### Crystals of space group C2/m: calculated minimum direct gaps

We calculated the minimum direct gaps for 10 crystals of space group C2/m and collected the results in the table below. The method was HSE06@PBE, and the program was GPAW. All structures had been relaxed with r2SCAN+rVV10 before we ran the calculations described here. The column with the mean atomic mass was taken from the formulas, not from the calculations.

```
crystal,mean atomic mass (u),minimum direct gap (eV)
AlB2N3,15.1,4.438
AlBN2,16.5,4.427
Ge2OF2,39.9,4.302
Pb2OF2,93.7,3.723
Sn2OF2,58.3,3.203
InBN2,38.4,1.254
GeSnBi4Te8,146.3,0.882
GeBiSbTe4,130.5,0.787
SnBiSbTe4,137.1,0.640
GeSnSb4Te8,121.4,0.521
```

Looking down the minimum direct gap column, we found the largest value for AlB2N3 (4.438 eV) and the smallest for GeSnSb4Te8 (0.521 eV). Next we compared the minimum direct gap with the mean atomic mass. Crystals with a larger minimum direct gap mostly had a lower mean atomic mass, though not in every case. The trend breaks for GeSnBi4Te8 and GeSnSb4Te8. Although the minimum direct gap of GeSnBi4Te8 is larger (0.882 eV, compared with 0.521 eV for GeSnSb4Te8), the mean atomic mass of GeSnBi4Te8 is higher (146.3 u, compared with 121.4 u). Averaged over the 4 crystals that contain tellurium, the minimum direct gap was 0.708 eV. Averaged over the others, it was 3.558 eV. We then looked at a series in which one element moved down its group while the rest stayed the same: Ge2OF2 4.302 eV, Sn2OF2 3.203 eV, Pb2OF2 3.723 eV. Here the minimum direct gap went up at some steps and down at others.